## Results for crystals that contain strontium: density and band gap

Each row of the table is one of 11 crystals that contain strontium. The columns give the density and band gap. All entries were obtained with PBEsol in the unnamed plane-wave code.

| crystal | structure | density (g/cm³) | band gap (eV) |
|---|---|---|---|
| SrNb6O16 | Amm2 | 5.1 | 1.774 |
| Ba3SrNb2Al2O12 | I4mm | 6.2 | 0.432 |
| SrCaIr3O8 | R3m | 8.0 | 0.000 |
| BaSrHfSnO6 | Pmmm | 7.4 | 3.516 |
| Sr2NiTeO6 | I4/m | 6.2 | 0.206 |
| Sr3Si2As4 | C2/c | 4.3 | 0.779 |
| Sr3MgO4 | Pm-3m | 4.7 | 2.107 |
| SrMg2 | P6_3/mmc | 2.5 | 0.000 |
| Sr2MgIn3Ag2 | I4mm | 6.4 | 0.000 |
| Ba2SrZr3O9 | Pmm2 | 6.0 | 3.205 |
| BaSrZr2O6 | Amm2 | 5.8 | 3.262 |

Sorting the crystals by band gap does not put them in any clear order of density. Sorted by density, the table starts with SrMg2 at 2.5 g/cm³. It ends with SrCaIr3O8 at 8.0 g/cm³.